Using the unnamed code with r2SCAN+rVV10, I calculated the maximum gap near the Fermi level and distance to the site's neighbours of 15 titanium-doped crystals, and these are the values.

| crystal | crystal structure | defect | max. gap near the Fermi level (eV) | mean distance to neighbours (Å) |
|---|---|---|---|---|
| CaAl2O4 | P2_1/m | Ti-doped, cell of 56 atoms | 3.64 | 1.993 |
| ZnGaNO | Pca2_1 | Ti-doped, cell of 32 atoms | 1.99 | 1.907 |
| BaHfN2 | P4/nmm | Ti-doped, cell of 32 atoms | 1.49 | 2.058 |
| YScInN3 | Imm2 | Ti-doped, cell of 54 atoms | 1.48 | 2.224 |
| WO3 | P4/nmm | Ti-doped, cell of 32 atoms | 1.43 | 1.899 |
| InCd2AgS4 | I-42m | Ti-doped, cell of 40 atoms | 1.25 | 2.349 |
| ZnSnP2 | I-42d | Ti-doped, cell of 40 atoms | 1.03 | 2.396 |
| GaP | wurtzite | Ti-doped, cell of 36 atoms | 0.80 | 2.410 |
| Zn2AlCuS4 | I-42m | Ti-doped, cell of 40 atoms | 0.78 | 2.353 |
| CdGeP2 | I-42d | Ti-doped, cell of 32 atoms | 0.66 | 2.469 |
| Ca2VO3 | C2/m | Ti-doped, cell of 48 atoms | 0.63 | 2.208 |
| MoTe2 | P6_3/mmc | Ti-doped, cell of 24 atoms | 0.57 | 2.718 |
| ScAlN2 | P-3m1 | Ti-doped, cell of 48 atoms | 0.45 | 2.121 |
| MgMnCr4Se8 | F-43m | Ti-doped, cell of 28 atoms | 0.32 | 2.601 |
| InSe | P6_3/mmc | Ti-doped, cell of 32 atoms | 0.30 | 2.747 |

The maximum gap near the Fermi level ranges from 0.30 eV for Ti-doped InSe to 3.64 eV for Ti-doped CaAl2O4. Broadly, the maximum gap near the Fermi level falls as the distance to the site's neighbours rises across the table, though not in every case. Compared with Ti-doped ScAlN2, Ti-doped ZnSnP2 has a larger distance to the site's neighbours (2.396 Å against 2.121 Å) and still a maximum gap near the Fermi level that is larger (1.03 eV against 0.45 eV). I also see the tendency broken for Ti-doped GaP against Ti-doped Ca2VO3. With 2.410 Å, Ti-doped GaP has a larger distance to the site's neighbours than Ti-doped Ca2VO3 (2.208 Å), while its maximum gap near the Fermi level (0.80 eV) is larger than that of Ti-doped Ca2VO3 (0.63 eV). Split by whether they contain oxygen, the crystals give mean maximum gaps near the Fermi level of 1.92 eV (the 4 that do) and 0.83 eV (the rest).